Calculated lattice parameter a and lattice parameter b for crystals of space group Pbam that contain oxygen

The table lists the lattice parameter a and lattice parameter b of 7 crystals of space group Pbam that contain oxygen, calculated with MACE-MPA-0 in MACE.

| crystal | a (Å) | b (Å) |
|---|---|---|
| Ba2PbO4 | 6.58 | 10.797 |
| Ca2PbO4 | 5.89 | 9.946 |
| Ca2SnO4 | 5.81 | 9.823 |
| Ca2GeO4 | 5.75 | 9.366 |
| Mg2SnO4 | 5.23 | 9.942 |
| Mg2SiO4 | 5.03 | 8.887 |
| Zn2SiO4 | 5.00 | 9.497 |

A larger lattice parameter b mostly goes with a larger lattice parameter a in this table. Compare Mg2SnO4 with Ca2SnO4. The lattice parameter b of Mg2SnO4 is larger (9.942 Å against 9.823 Å), while its lattice parameter a is smaller (5.23 Å against 5.81 Å). For Ca2GeO4 5.75 Å, Ca2SnO4 5.81 Å, Ca2PbO4 5.89 Å, where a single element moves down its group, the lattice parameter a rises every time.